Calculated elastic constant C11 and bulk modulus for crystals of four elements

Calculated with PBE in CP2K 2026.2: elastic constant C11 and bulk modulus for 16 crystals of four elements.

| crystal | C11 (GPa) | bulk modulus (GPa) |
|---|---|---|
| In4Sb2AsP (P3m1) | 71.49 | 42.96 |
| GaIn2Sb2P (P3m1) | 79.89 | 44.88 |
| Sr6BiPN2 (Fm-3m) | 102.20 | 45.78 |
| AlIn2AsP2 (I-4m2) | 114.61 | 62.37 |
| Al4AsP2N (R3m) | 126.58 | 85.72 |
| HgSiPN (P3m1) | 138.57 | 86.22 |
| AlGaPN (P3m1) | 190.74 | 108.73 |
| Ba2ZrSnO6 (P4/mmm) | 257.96 | 135.56 |
| Mg2ZrGeO6 (R3) | 283.06 | 137.40 |
| Ba2HfNbO6 (P4/mmm) | 310.80 | 160.82 |
| YSc2InN4 (P4/mmm) | 314.78 | 172.77 |
| K2TaSbO6 (Fm-3m) | 344.13 | 154.44 |
| MnAlCoSi (F-43m) | 351.11 | 211.52 |
| AlBPN (P3m1) | 362.12 | 161.98 |
| TiNbPC (P4/mmm) | 373.06 | 197.39 |
| WMoSiC (P3m1) | 419.08 | 270.78 |

- The highest elastic constant C11 belongs to WMoSiC (419.08 GPa), the lowest elastic constant C11 to In4Sb2AsP (71.49 GPa).
- Crystals with a higher bulk modulus mostly have a higher elastic constant C11, with some exceptions.
- Ba2HfNbO6 and K2TaSbO6 go against this: Ba2HfNbO6 has the higher bulk modulus (160.82 GPa against 154.44 GPa) but the lower elastic constant C11 (310.80 GPa against 344.13 GPa).
- Elastic constant C11 averages 104.23 GPa over the 3 crystals that contain arsenic and 271.35 GPa over the remaining ones.